Calculations with the unnamed plane-wave code at the r2SCAN level yielded the effective electron mass and band gap reported below for 9 crystals that contain magnesium. Prior to these calculations, all structures were relaxed with PBEsol. The column of mean atomic masses is derived from the formulas and is not a result of the calculations.

| crystal | electron mass (mₑ) | band gap (eV) | mean atomic mass (u) |
|---|---|---|---|
| MgCdGeSnO6 (R3) | 0.257 | 2.248 | 42.40 |
| MgZn3Si4N8 (P1) | 0.340 | 3.979 | 27.80 |
| Li4Mg2SiGeO8 (Pm) | 0.482 | 4.987 | 19.07 |
| Mg3ZrHf2O9 (P4/mmm) | 0.298 | 1.471 | 44.34 |
| Mg3CdO4 (Pm) | 0.328 | 2.303 | 31.17 |
| MgZn4O5 (I-4) | 0.237 | 1.676 | 36.58 |
| MgPb6Se7 (R-3m) | 0.223 | 0.478 | 130.02 |
| Mg3Zn2O5 (R-3m) | 0.356 | 3.121 | 28.37 |
| Mg5Se2S3 (R3m) | 0.257 | 3.451 | 37.56 |

The mean atomic mass tends to decrease as the effective electron mass increases, so that crystals whose effective electron mass is larger mostly show a lower mean atomic mass. For Mg3ZrHf2O9 and MgZn4O5 the tendency does not hold. With 0.298 mₑ, the effective electron mass of Mg3ZrHf2O9 is larger than the 0.237 mₑ of MgZn4O5, yet its mean atomic mass, 44.34 u, is higher than 36.58 u. Of all entries, Li4Mg2SiGeO8 shows the largest effective electron mass, 0.482 mₑ, and MgPb6Se7 the smallest, 0.223 mₑ. Some of these crystals exist only on paper, and calculations of this kind cannot show whether all of them can be made.